Using GPAW 26.7.0 and PBEsol, we determined the lattice parameter a and lattice parameter b of 7 crystals of space group P2_1/c that contain bismuth. The table summarizes these results.

| crystal | a (Å) | b (Å) |
|---|---|---|
| BiSbO4 | 5.727 | 8.5762 |
| BiAsO4 | 6.754 | 7.1780 |
| BiPO4 | 6.477 | 6.9689 |
| RhBi2 | 6.910 | 6.8186 |
| IrBi2 | 6.888 | 6.8048 |
| Cu2BiS3 | 6.812 | 6.5827 |
| Sr2TaBiO6 | 8.771 | 5.6801 |

The calculations placed Sr2TaBiO6 at the top of the range in lattice parameter a, with 8.771 Å, and BiSbO4 at the bottom, with 5.727 Å. Crystals with a larger lattice parameter a mostly showed a smaller lattice parameter b. The tendency did not hold for RhBi2 compared with Cu2BiS3: with a larger lattice parameter a (6.910 Å against 6.812 Å), RhBi2 had a larger lattice parameter b, 6.8186 Å against 6.5827 Å. The lattice parameter a did not vary monotonically down the group in the series BiPO4 6.477 Å, BiAsO4 6.754 Å, BiSbO4 5.727 Å.